### The density and lattice parameter a of crystals with the spinel structure

For 13 crystals with the spinel structure, the following table gives the density and lattice parameter a as calculated with PET-OMat-S in UPET. We take the mean atomic mass directly from the formula rather than from the calculations.

```
crystal	density (g/cm³)	mean atomic mass (u)	a (Å)
In2CuO4	6.401	51.0	9.0502
Ge2SiN4	5.664	32.8	8.1330
Mg2GeO4	4.231	26.5	8.3469
Mn2ZnS4	4.266	43.4	9.8132
MnCr2S4	3.676	41.0	10.1245
GaFe2O4	5.425	35.1	8.4385
ZnCo2S4	4.631	44.5	9.6315
Y2MgSe4	4.313	74.0	11.6847
MgTi2O4	3.910	26.3	8.5513
ZnCr2Se4	5.423	69.3	10.5931
Ag2WO4	7.136	66.2	9.5205
Sc2ZnS4	3.208	40.5	10.5493
AlNi2O4	5.029	29.8	8.1950
```

- The lattice parameter a ranges from 8.1330 Å for Ge2SiN4 to 11.6847 Å for Y2MgSe4.
- The table shows a general tendency for the lattice parameter a to increase along with the mean atomic mass, although not in every case.
- The tendency does not hold for In2CuO4 and Sc2ZnS4. With 51.0 u against 40.5 u, In2CuO4 has the higher mean atomic mass, yet its lattice parameter a is smaller: 9.0502 Å against 10.5493 Å.
- Another exception appears with Ge2SiN4 and MgTi2O4. The mean atomic mass of Ge2SiN4 is higher, 32.8 u compared with 26.3 u for MgTi2O4, but its lattice parameter a (8.1330 Å) is smaller than that of MgTi2O4 (8.5513 Å).
- The 6 crystals that contain oxygen have a mean lattice parameter a of 8.6837 Å, the others a mean of 10.0756 Å.